## Computed maximum zone-centre phonon frequency without LO shift, Debye temperature and elastic constant C44 of crystals of space group P4/nmm

8 crystals of space group P4/nmm, each with its maximum zone-centre phonon frequency without LO shift, Debye temperature and elastic constant C44. The numbers come from my r2SCAN calculations in VASP 6.6.1.

```
crystal  max. phonon at Γ, no LO shift (cm⁻¹)  elastic Debye temperature (K)  C44 (GPa)
NbSiBi                                  365.8                            369      97.50
ZrSiSe                                  344.3                            392      76.24
ZrAg                                    211.8                            305      72.29
NbSiAs                                  413.2                            494      66.30
WO3                                    1055.9                            520      62.09
ThSbTe                                  149.4                            215      37.11
SrMgSi                                  306.2                            377      34.74
KMgBi                                   252.5                            183      10.51
```

Of all entries, WO3 has the highest maximum zone-centre phonon frequency without LO shift (1055.9 cm⁻¹) and ThSbTe the lowest (149.4 cm⁻¹). A higher Debye temperature tends to go with a higher maximum zone-centre phonon frequency without LO shift, though not in every case. One exception: ZrSiSe has a higher Debye temperature than NbSiBi, 392 K against 369 K, but its maximum zone-centre phonon frequency without LO shift is lower, 344.3 cm⁻¹ against 365.8 cm⁻¹.